**Table of formation energy, density of states near the Fermi level and volume per atom for crystals that contain oxygen**

The table lists the formation energy, density of states near the Fermi level and volume per atom of 7 crystals that contain oxygen, calculated with LDA in CP2K.

```
crystal	structure	formation energy (eV/atom)	DOS within 0.2 eV of the Fermi level (states/eV per atom)	volume per atom (Å³)
Mg2ZnGeO4	P4/mmm	-1.936	0.1	10.3
ScNiO3	P4mm	-2.145	0.3	10.0
GaCuO2	P-6m2	-1.100	0.4	11.1
Ni3Pb2O2	R-3m	-0.495	0.4	14.8
SnSO	P4/nmm	-0.778	0.5	15.2
MoSO	P4/nmm	-1.115	0.5	13.2
PbSO	P4/nmm	-0.416	0.7	16.6
```

Of the crystals in the table, PbSO has the highest formation energy, −0.416 eV/atom, and ScNiO3 the lowest formation energy, −2.145 eV/atom. The volume per atom and the formation energy mostly rise together: crystals with a larger volume per atom usually show a higher formation energy. SnSO and Ni3Pb2O2 depart from this pattern. The volume per atom is larger for SnSO (15.2 Å³) than for Ni3Pb2O2 (14.8 Å³), yet the formation energy of SnSO, at −0.778 eV/atom, is lower than the −0.495 eV/atom found for Ni3Pb2O2. Taking the 3 crystals that contain sulfur as a group, their mean formation energy is −0.770 eV/atom, against −1.419 eV/atom for all others.